**Calculated density, formation energy and mean nearest-neighbour distance for crystals that contain nickel**

The table lists the density, formation energy and mean nearest-neighbour distance of 9 crystals that contain nickel, calculated with PBE in GPAW. Unlike the other columns, the mean atomic mass is fixed by the formula alone.

```
crystal,structure,mean atomic mass (u),density (g/cm³),formation energy (eV/atom),mean nearest-neighbour distance (Å)
CoNiCu,I4mm,60.39,8.88,0.0653,2.468
NiCuAgSn,Pmm2,87.20,9.29,0.0286,2.683
NiMo,P4/mmm,77.32,9.74,-0.0014,2.634
ZnInNiSb,P3m1,90.16,7.61,-0.1376,2.596
Ni4BiAs3,Pmm2,83.56,8.72,-0.1791,2.460
CeNi4Pb,Cmmm,97.02,9.89,-0.2137,2.540
LiMg2In2Ni3,P-4m2,57.66,6.25,-0.2235,2.693
NiPt2Si6,P-3m1,68.60,7.33,-0.3640,2.423
Al4CoNi,P4/nmm,37.59,4.09,-0.3650,2.455
```

The formation energy and the density tend to rise together: a higher formation energy usually comes with a higher density. CoNiCu and CeNi4Pb run counter to this tendency. The formation energy of CoNiCu (0.0653 eV/atom) exceeds that of CeNi4Pb (−0.2137 eV/atom), whereas the density of CoNiCu (8.88 g/cm³) is lower than that of CeNi4Pb (9.89 g/cm³). Of all entries, CoNiCu has the highest formation energy (0.0653 eV/atom) and Al4CoNi the lowest formation energy (−0.3650 eV/atom). NiPt2Si6 and Al4CoNi share almost the same formation energy (−0.3640 eV/atom and −0.3650 eV/atom). The density still differs clearly, 7.33 g/cm³ for NiPt2Si6 against 4.09 g/cm³ for Al4CoNi.

Expect PBE to give slightly larger volumes than measured and, as a result, slightly lower densities.